This table gathers the minimum optical phonon frequency and transverse speed of sound of 14 crystals that contain phosphorus, all computed at the LDA level with SIESTA.

| crystal | structure | min. optical phonon at Γ (cm⁻¹) | transverse speed of sound (km/s) |
|---|---|---|---|
| B2PN | Cm | 275 | 6.0 |
| RuP2 | Pnnm | 193 | 4.8 |
| NaLi5P2 | P3m1 | 118 | 4.4 |
| NbP | I4_1md | 188 | 4.1 |
| AlGaPN | Pmm2 | 153 | 4.1 |
| GaAlP2 | P-4m2 | 117 | 3.9 |
| GaP | wurtzite | 76 | 3.6 |
| Zn2SiSnP4 | I-4 | 88 | 3.4 |
| AlGaSbP | Pmm2 | 73 | 3.0 |
| CsZn4AsP2 | P4/mmm | 39 | 2.4 |
| In3CuP2Te2 | P-4m2 | 41 | 2.2 |
| Zn2PBr | P3m1 | 39 | 1.9 |
| In3AuP2Te2 | P-4m2 | 15 | 1.8 |
| MgZnPI | P3m1 | 36 | 1.4 |

Of all the entries, B2PN shows the highest minimum optical phonon frequency and In3AuP2Te2 the lowest: 275 cm⁻¹ against 15 cm⁻¹. Crystals with a higher minimum optical phonon frequency tend, on the whole, to have a higher transverse speed of sound as well. The tendency does not hold everywhere. For NbP, the minimum optical phonon frequency is 188 cm⁻¹, above the 118 cm⁻¹ of NaLi5P2, but the transverse speed of sound of NbP, 4.1 km/s, is lower than that of NaLi5P2, 4.4 km/s. The 4 crystals that contain zinc have a mean minimum optical phonon frequency of 50 cm⁻¹, the others one of 125 cm⁻¹.